**Films that contain gallium: calculated surface energy, density of states near the Fermi level and work function**

Using VASP, we computed the surface energy, density of states near the Fermi level and work function of 12 films that contain gallium at the PBE level. The results are listed in the table.

```
crystal	crystal structure	film	surface energy (J/m²)	DOS within 0.2 eV of the Fermi level (states/eV per atom)	work function (eV)
Ga2SbP(11-20)	R-3m	3.7 Å	0.37	0.45	4.84
GaAuAsP(11-20)	R3m	3.9 Å	0.44	0.42	5.14
Ga2Ni3Sb2(110)	C2/m	3.6 Å	0.74	0.58	4.39
AlGaAu(110)	half-Heusler	4.3 Å	0.83	0.52	4.41
Al2Ga(001)	Immm	8.7 Å	0.91	0.46	3.97
GaPt(001)	P2_13	5.0 Å	0.97	0.46	4.77
TiGaSb(100)	Fdd2	4.0 Å	0.97	0.62	4.43
GaCo(110)	CsCl type	8.1 Å	1.44	0.80	4.82
GaCoCuAs(010)	Pmn2_1	17.3 Å	1.46	0.54	4.43
Ta2Ga3(100)	P4/m	22.4 Å	1.48	0.51	4.18
V2Ga5(100)	P4/mbm	13.5 Å	1.51	0.69	4.31
MnGaNi2(100)	I4/mmm	5.7 Å	1.75	0.66	4.37
```

In general, the density of states near the Fermi level increases with the surface energy, so that a higher surface energy mostly goes along with a higher density of states near the Fermi level. This trend is not without exceptions. GaPt(001) has a higher surface energy than Ga2Ni3Sb2(110) (0.97 J/m² against 0.74 J/m²), yet its density of states near the Fermi level is lower (0.46 states/eV per atom against 0.58 states/eV per atom). A further exception concerns Ta2Ga3(100) and TiGaSb(100): Ta2Ga3(100) has the higher surface energy (1.48 J/m² against 0.97 J/m²), yet its density of states near the Fermi level of 0.51 states/eV per atom is lower than the 0.62 states/eV per atom found for TiGaSb(100).